## Crystals that contain tin: minimum direct gap and formation energy

For 11 crystals that contain tin, we calculated minimum direct gap and formation energy with PBEsol, using SIESTA. The results are given in the following table. Only the mean atomic mass is not a calculated quantity here. It is fixed by the formula.

```
crystal,minimum direct gap (eV),mean atomic mass (u),formation energy (eV/atom)
SiGe2SnO8 (Imm2),1.52,35,-1.8498
CdSnTeS (P3m1),0.97,98,-0.2730
La2ZnSnO6 (Fm-3m),2.19,56,-2.4836
Hf2Ge3SnO9 (P3m1),3.00,56,-2.1423
SiGeSnN4 (I2_12_12_1),1.76,39,-0.4192
Sr2HfSnO6 (P4/mmm),2.88,57,-3.0143
Ge3Sn3N8 (Pm),0.68,49,0.0568
Ge3SnTe4 (Cm),0.28,106,-0.1467
Hf2SiSnO8 (Imm2),2.35,53,-2.8188
Si2GeSnO8 (P2/m),1.97,31,-2.1136
SnF3 (Fm-3m),3.07,44,-2.3479
```

Among these crystals, Ge3Sn3N8 has the highest formation energy (0.0568 eV/atom), while Sr2HfSnO6 has the lowest (−3.0143 eV/atom). There is a general tendency for the formation energy to be lower in crystals whose minimum direct gap is larger. An exception is found in Hf2Ge3SnO9 and La2ZnSnO6. The minimum direct gap is 3.00 eV for Hf2Ge3SnO9 and 2.19 eV for La2ZnSnO6, so Hf2Ge3SnO9 has the larger minimum direct gap, while its formation energy, −2.1423 eV/atom, is higher than that of La2ZnSnO6, −2.4836 eV/atom. The mean formation energy is −0.6260 eV/atom for the crystals outside the group of 6 that contain oxygen, and −2.4037 eV/atom within that group.